The table below collects the calculated density of states near the Fermi level, maximum atomic spin moment and volume per atom of 12 crystals that contain iridium, obtained with r2SCAN in VASP 6.6.1.

```
crystal,structure,DOS within 0.2 eV of the Fermi level (states/eV per atom),max. spin moment of an atom (μB),volume per atom (Å³)
Al4CoPtIr2,Cmmm,0.211,1.2,13.2
Ca2IrSnO6,P4/mmm,0.236,0.6,12.6
FeNi2Ir3Si3,P3m1,0.480,2.5,13.8
V2IrRuO6,R3,0.502,1.7,10.3
Co5IrWMo,Amm2,0.526,1.1,12.1
CoCuAgIr,P3m1,0.576,2.1,13.7
AlCoCuIr,P3m1,0.741,1.6,12.8
Co6NiIr,P-6m2,0.765,1.9,11.2
AuIr,CsCl type,0.874,0.9,16.0
MnIr,Cmmm,0.921,3.8,14.4
Co4NiCu2Ir,P2/m,0.928,2.0,11.6
Ni4Ir5,I4/mmm,1.009,0.7,12.9
```

The maximum atomic spin moment ranges from 0.6 μB for Ca2IrSnO6 to 3.8 μB for MnIr. Here the volume per atom and the maximum atomic spin moment appear to vary independently of each other.